Point defects in crystals that contain oxygen: maximum gap near the Fermi level and maximum atomic spin moment

The following table reports calculated maximum gap near the Fermi level and maximum atomic spin moment for 14 point defects in crystals that contain oxygen. The calculations were made with r2SCAN, and the unnamed code was used throughout. Structural relaxation preceded these calculations and was carried out with LDA.

```
crystal	crystal structure	defect	max. gap near the Fermi level (eV)	max. spin moment of an atom (μB)
ScZnInO4	R3m	Sc vacancy, cell of 27 atoms	2.2	0.37
Ta3NbO10	Pm	Nb interstitial, cell of 29 atoms	2.0	0.13
ZrGeO4	F222	N-doped, +1.5% biaxial strain in the (110) plane, cell of 30 atoms	3.0	0.52
ZrTiO4	I-4m2	Sc-doped, −1% biaxial strain in the (001) plane, cell of 30 atoms	3.0	0.21
HfMnO3	R3c	O vacancy, cell of 39 atoms	1.3	3.99
BaSrTiSnO6	Pmm2	H interstitial, cell of 31 atoms	3.2	0.34
La3LuO6	Cm	La vacancy (site 3 of 3), cell of 29 atoms	4.0	0.41
YScAl2O6	R3	Ge-doped, cell of 40 atoms	2.8	0.15
La2O3	C2/m	N-doped, −2.4% biaxial strain in the (10-10) plane, cell of 40 atoms	2.6	0.66
SiO2	P3_121	H interstitial, cell of 28 atoms	3.7	0.08
BaTiO3	Amm2	Ti vacancy, +2.4% biaxial strain in the (001) plane, cell of 29 atoms	2.7	0.40
Ti2NbVO8	Cm	Zr-doped, cell of 36 atoms	2.4	1.30
Ba3GeO5	I4/mcm	Ba vacancy (10-fold site), cell of 35 atoms	4.5	0.45
ZrO2	P4_2/nmc	P-doped, cell of 24 atoms	1.4	0.28
```

Comparison of the maximum atomic spin moment with the maximum gap near the Fermi level reveals no consistent tendency in either direction. A mean maximum gap near the Fermi level of 3.5 eV is found for the 3 crystals that contain barium, and one of 2.6 eV for all other crystals in the table.